Table of calculated elastic constant C11, maximum zone-centre phonon frequency without LO shift and bulk modulus: crystals that contain magnesium

Listed below are the elastic constant C11, maximum zone-centre phonon frequency without LO shift and bulk modulus of 14 crystals that contain magnesium, as calculated with PET-OMAD-S in UPET. The mean atomic mass listed in the table is obtained from the formula alone, not from the calculations.

\begin{tabular}{lrrrr}
\hline
crystal & C11 (GPa) & max. phonon at Γ, no LO shift (cm⁻¹) & mean atomic mass (u) & bulk modulus (GPa) \\
\hline
CsKMgS2 (P-4m2) & 39.5 & 277.2 & 52.1 & 30.65 \\
MgTl (CsCl type) & 53.0 & 150.5 & 114.3 & 38.25 \\
Mg2Pb (antifluorite) & 66.3 & 199.2 & 85.3 & 39.30 \\
Mg6GaSb (P-6m2) & 63.8 & 267.4 & 42.2 & 40.67 \\
Mg6Te2SeS3 (P3m1) & 66.8 & 369.7 & 48.0 & 44.55 \\
Mg2Zn3TeS4 (R3m) & 90.5 & 383.9 & 50.1 & 58.86 \\
MgZn2Se2S (I-4m2) & 99.5 & 333.8 & 57.5 & 59.81 \\
MgZn3HgS5 (R3m) & 102.7 & 391.9 & 58.1 & 66.40 \\
MgSiS3 (R-3) & 159.1 & 465.3 & 29.7 & 84.84 \\
MgZnCu2 (Heusler) & 102.8 & 289.2 & 54.2 & 93.12 \\
MgScAu2 (Heusler) & 132.0 & 251.4 & 115.8 & 101.06 \\
MgCdC2O6 (R-3) & 220.2 & 1404.0 & 25.7 & 106.38 \\
MgZr2BrN3 (P4/mmm) & 329.8 & 650.8 & 47.0 & 140.20 \\
MgGa2GeN4 (I-4) & 239.2 & 682.0 & 36.6 & 167.47 \\
\hline
\end{tabular}

The bulk modulus is highest for MgGa2GeN4 (167.47 GPa) and lowest for CsKMgS2 (30.65 GPa). In most cases, the elastic constant C11 is higher where the bulk modulus is higher. The tendency does not hold for Mg6GaSb and Mg2Pb. With a bulk modulus of 40.67 GPa, Mg6GaSb exceeds Mg2Pb (39.30 GPa), but its elastic constant C11, 63.8 GPa, is lower than that of Mg2Pb, 66.3 GPa.